Electronic permittivity and lattice parameter a of crystals of space group P4/m that contain oxygen

We consider 7 crystals of space group P4/m that contain oxygen. Their electronic permittivity and lattice parameter a were calculated at the PBEsol level with VASP 6.6.1 and are listed in the table.

```json
[
  {"crystal": "Li2ZrWO6", "electronic relative permittivity": 5.7, "a (Å)": 5.4232},
  {"crystal": "Sr2ZrHfO6", "electronic relative permittivity": 4.6, "a (Å)": 5.7312},
  {"crystal": "Na2TaNbO6", "electronic relative permittivity": 5.8, "a (Å)": 5.4840},
  {"crystal": "Sr2HfSnO6", "electronic relative permittivity": 4.3, "a (Å)": 5.6917},
  {"crystal": "Sr2ZrTiO6", "electronic relative permittivity": 5.4, "a (Å)": 5.6128},
  {"crystal": "Sr4Zr2HfTiO12", "electronic relative permittivity": 5.0, "a (Å)": 5.6698},
  {"crystal": "Sr4ZrHf2TiO12", "electronic relative permittivity": 4.9, "a (Å)": 5.6614}
]
```

Of all entries, Sr2ZrHfO6 shows the largest lattice parameter a and Li2ZrWO6 the smallest, at 5.7312 Å and 5.4232 Å respectively. In general, the electronic permittivity is lower where the lattice parameter a is larger, with some exceptions. Compared with Sr2HfSnO6, Sr2ZrHfO6 has a larger lattice parameter a (5.7312 Å versus 5.6917 Å) but an electronic permittivity that is higher (4.6 versus 4.3), contrary to the general tendency.